# Screening results: bulk modulus, shear modulus and mean nearest-neighbour distance for crystals that contain tellurium

This table brings together the bulk modulus, shear modulus and mean nearest-neighbour distance of 11 crystals that contain tellurium. The numbers come from calculations with r2SCAN in VASP.

| crystal | structure | bulk modulus (GPa) | shear modulus (GPa) | mean nearest-neighbour distance (Å) |
|---|---|---|---|---|
| MgTe | R3m | 38 | 14 | 2.7973 |
| Pb4Te3Se | Pm-3m | 46 | 27 | 3.2283 |
| NiTe2 | Pa-3 | 82 | 37 | 2.6380 |
| In4GeSb2Te | I-42m | 43 | 22 | 2.7180 |
| Pb4TeS3 | Pm-3m | 54 | 30 | 3.0652 |
| Ge4TeSe3 | Cmmm | 60 | 47 | 2.8249 |
| Hg4TeSe3 | P3m1 | 46 | 13 | 2.7026 |
| CdTe | wurtzite | 40 | 14 | 2.8397 |
| HgPb2TeS2 | P3m1 | 27 | 8 | 2.7482 |
| SnPb3Te4 | Cmmm | 42 | 27 | 3.2311 |
| Be2TeSe | I-42d | 69 | 49 | 2.3046 |

The shear modulus spans from 8 GPa for HgPb2TeS2 up to 49 GPa for Be2TeSe. Sorting the table by bulk modulus shows that the shear modulus mostly increases along with it, in the sense that a higher bulk modulus tends to go with a higher shear modulus. An exception to this trend shows up with Hg4TeSe3 and SnPb3Te4. Although Hg4TeSe3 has the higher bulk modulus of the two (46 GPa against 42 GPa), its shear modulus is lower, at 13 GPa against 27 GPa. For the 4 entries that contain selenium, the mean shear modulus comes to 34 GPa, while the remaining crystals average 22 GPa.